## Crystals of four elements: calculated net spin moment per atom and band gap on the k-point mesh

For 11 crystals of four elements, the net spin moment per atom and band gap on the k-point mesh given below were obtained from r2SCAN calculations performed with VASP. Structural relaxation had been carried out beforehand using PBE+U. Gaps under 0.1 eV are given as zero.

\begin{tabular}{lrrr}
\hline
crystal & structure & net moment per atom (μB) & gap on the k-point mesh (eV) \\
\hline
Rb2Na4Fe2O5 & P4\_2/mnm & 0.00 & 1.94 \\
Mn2BeGeO4 & C222\_1 & 0.00 & 1.82 \\
Mn2NiTeO6 & P2\_1/c & 0.00 & 1.25 \\
Li2CoOF2 & P4/nmm & 0.00 & 0.19 \\
LiMn4TlO10 & Pm & 0.75 & 0.13 \\
MnHg2TeO6 & P-1 & 0.00 & 0.12 \\
TiVMn4O8 & P1 & 0.07 & 0.11 \\
CaCr3CoO8 & R-3m & 0.54 & 0.00 \\
Cs2InNiF6 & Fm-3m & 0.10 & 0.00 \\
KV3Cr4O12 & R-3 & 0.80 & 0.00 \\
FeCo2As2O9 & I4cm & 0.14 & 0.00 \\
\hline
\end{tabular}

In general, a larger band gap on the k-point mesh is accompanied by a smaller net spin moment per atom. An exception is LiMn4TlO10: its band gap on the k-point mesh (0.13 eV) is larger than that of Cs2InNiF6 (0.00 eV), yet its net spin moment per atom (0.75 μB) is larger than that of Cs2InNiF6 (0.10 μB).